The table lists the band gaps of 8 crystals of space group P-3m1 that contain selenium, calculated with LDA in Elk 10.4.9. The crystal structures used here had previously been relaxed with PBE+D3(BJ). Of the quantities in the table, the mean atomic mass alone is fixed by the formula and is not a calculated result.

| crystal | band gap (eV) | mean atomic mass (u) |
|---|---|---|
| TaSnSe4 | 0.0 | 103 |
| HfSnSe4 | 0.1 | 102 |
| MoTeSe | 0.3 | 101 |
| TaMoSe4 | 0.0 | 99 |
| GaInSe2 | 0.2 | 86 |
| In2SeS | 0.4 | 85 |
| Ti3TaSe8 | 0.0 | 80 |
| GeSeS | 0.0 | 61 |

Mean atomic mass and band gap do not appear to be related in any clear way here. HfSnSe4 and MoTeSe have nearly the same mean atomic mass (102 u and 101 u) but clearly different band gaps (0.1 eV and 0.3 eV).